### Electron affinity, band gap and ionisation energy of films that contain indium

Calculated quantities: electron affinity, band gap and ionisation energy. Set: 9 films that contain indium. Method: AM05. Program: SIESTA. The crystal structures were relaxed beforehand with PBEsol.

| crystal | crystal structure | film | electron affinity (eV) | band gap (eV) | ionisation energy (eV) |
|---|---|---|---|---|---|
| Al2GaIn2As5(11-20) | R3m | 6.2 Å | 4.6 | 0.358 | 4.995 |
| GaInSbAs(11-20) | P3m1 | 6.4 Å | 4.3 | 0.416 | 4.757 |
| AlInP2(11-20) | R3m | 6.0 Å | 4.7 | 0.532 | 5.242 |
| In3SbP2(010) | Imm2 | 12.9 Å | 3.8 | 0.621 | 4.470 |
| In6SbAs3P2(10-10) | P31m | 12.9 Å | 3.8 | 0.993 | 4.840 |
| GaIn2As3(100) | Imm2 | 8.4 Å | 3.7 | 1.135 | 4.810 |
| InHO2(100) | Pmn2_1 | 4.9 Å | 4.5 | 1.450 | 5.929 |
| GaInS3(010) | Cc | 6.7 Å | 4.5 | 1.691 | 6.199 |
| Al3InO6(0001) | – | 9 Å, In at the surface | 2.2 | 2.268 | 4.478 |

Of all entries, GaInS3(010) has the highest ionisation energy, 6.199 eV, and In3SbP2(010) the lowest, 4.470 eV. In general, where the electron affinity is larger, the ionisation energy is higher too. Compare AlInP2(11-20) (electron affinity 4.7 eV, ionisation energy 5.242 eV) with GaInS3(010) (electron affinity 4.5 eV, ionisation energy 6.199 eV). Here the crystal with the larger electron affinity has the lower ionisation energy. For the subset of 3 crystals that contain antimony, the average ionisation energy is 4.689 eV. The complementary subset averages 5.276 eV.